## Table of minimum direct gap, volume per atom and density for crystals of three elements

This table contains calculated minimum direct gap, volume per atom and density for 20 crystals of three elements. Method: r2SCAN. Code: VASP. Mean atomic masses are derived from the formulas, not from the calculations.

```
crystal,structure,minimum direct gap (eV),volume per atom (Å³),mean atomic mass (u),density (g/cm³)
AlPO4,P3_121,6.631,12.93,20.33,2.6
NaSbF6,Fm-3m,6.107,17.70,32.34,3.0
Mg6ZnO7,I4/mmm,4.582,9.32,23.09,4.1
Mg4Cl5F3,P-43m,4.286,16.90,27.62,2.7
ZnAl2S4,I-4,3.757,20.78,35.37,2.8
BaPbF6,R-3m,3.719,15.81,57.31,6.0
CaGe6N8,Imm2,3.669,13.63,39.19,4.8
AlTlO2,Fd-3m,2.892,15.97,65.84,6.8
Na4SeS,P4/mmm,2.858,24.26,33.83,2.3
AlAgS2,I-42d,2.518,21.17,49.74,3.9
Ba2TeS,R-3m,2.286,38.20,108.58,4.7
Al8As5P3,P2,1.797,21.93,42.71,3.2
GaHO2,R-3m,1.518,7.82,25.68,5.5
BaAg2S2,P-3m1,1.280,24.27,83.44,5.7
ZrHfS4,P-4m2,1.270,20.55,66.33,5.4
MgCdO2,P3m1,1.250,14.06,42.18,5.0
La4NiO8,Cmmm,0.955,13.75,57.10,6.9
Pb4TeS3,R-3m,0.806,28.52,131.57,7.7
Zr7As4O8,P-1,0.772,16.78,56.12,5.6
CuAgO,P4_322,0.515,15.39,62.47,6.7
```

Crystals with a larger minimum direct gap tend to have a lower density. The trend does not hold for AlTlO2 relative to MgCdO2: minimum direct gap 2.892 eV against 1.250 eV, density 6.8 g/cm³ against 5.0 g/cm³. The crystal with the larger minimum direct gap thus has the higher density. The minimum direct gap is largest for AlPO4 and smallest for CuAgO, at 6.631 eV and 0.515 eV respectively. Within the table, the 3 crystals that contain fluorine show a mean minimum direct gap of 4.704 eV, compared with 2.315 eV for those that do not. AlTlO2 and Na4SeS have almost the same minimum direct gap (2.892 eV and 2.858 eV) but clearly different density (6.8 g/cm³ and 2.3 g/cm³).